**Table of minimum direct gaps for crystals that contain silicon**

For 12 crystals that contain silicon, I computed the minimum direct gaps with FLEUR at the LDA (VWN) level, and the results are collected in the following table. The crystal structures were relaxed beforehand with a different method, PBE. The mean atomic mass in the table is not a result of the calculations but follows from the chemical formula.

| crystal | structure | mean atomic mass (u) | minimum direct gap (eV) |
|---|---|---|---|
| Mg2HfSiO6 | R3 | 35.1 | 4.781 |
| Si3N4 | P6_3/m | 20.0 | 4.287 |
| Mg2TiSiO6 | R3 | 22.1 | 3.366 |
| SiGeS4 | I-4 | 38.2 | 2.340 |
| HfSi2SnO8 | Immm | 40.1 | 2.203 |
| HfSiO4 | Cmmm | 45.1 | 1.699 |
| HfSi3O8 | P2/m | 32.6 | 1.603 |
| ZrSi3O8 | P2/m | 25.3 | 1.217 |
| HfSi5C6 | P3m1 | 32.6 | 1.119 |
| ZrSiC2 | R3m | 35.8 | 0.963 |
| SiSn3O8 | C2/m | 42.7 | 0.916 |
| TiSi2C3 | I-4m2 | 23.3 | 0.799 |

The minimum direct gap does not follow the mean atomic mass in any evident way here. Calculations of this kind do not show whether all of these crystals can be made, and some of them exist only on paper.